# The formation energy, minimum optical phonon frequency, longitudinal speed of sound and shear modulus of crystals that contain iridium, calculated

Listed below are 9 crystals that contain iridium with their formation energy, minimum optical phonon frequency, longitudinal speed of sound and shear modulus. All values were calculated with SevenNet-l3i5, using SevenNet.

| crystal | structure | formation energy (eV/atom) | min. optical phonon at Γ (cm⁻¹) | longitudinal speed of sound (km/s) | shear modulus (GPa) |
|---|---|---|---|---|---|
| TiCo2IrSi4 | Pm | −0.4667 | 83 | 4.952 | 47 |
| Fe2NiIr | P2/m | 0.0292 | 32 | 5.648 | 82 |
| Ni6Ir2Si3Ge | Pm | −0.4977 | 69 | 4.825 | 41 |
| TiCoIrSi2 | Cmme | −0.6839 | 39 | 5.545 | 47 |
| Cu2Ir2W3Mo | Pm | 0.0280 | 58 | 4.659 | 65 |
| TiIr7 | Fm-3m | −0.3945 | 72 | 5.071 | 128 |
| BaSrIrO4 | I4mm | −1.8875 | 59 | 4.874 | 50 |
| Co4Ir | C2/m | 0.0487 | 87 | 5.312 | 105 |
| Zr3Al3PdIr2 | P-62m | −0.9005 | 69 | 4.618 | 26 |

A higher formation energy tends to go with a higher shear modulus, though not in every case. Not every pair follows the tendency. Ni6Ir2Si3Ge has a higher formation energy than BaSrIrO4 (−0.4977 eV/atom and −1.8875 eV/atom), but its shear modulus is lower (41 GPa and 50 GPa).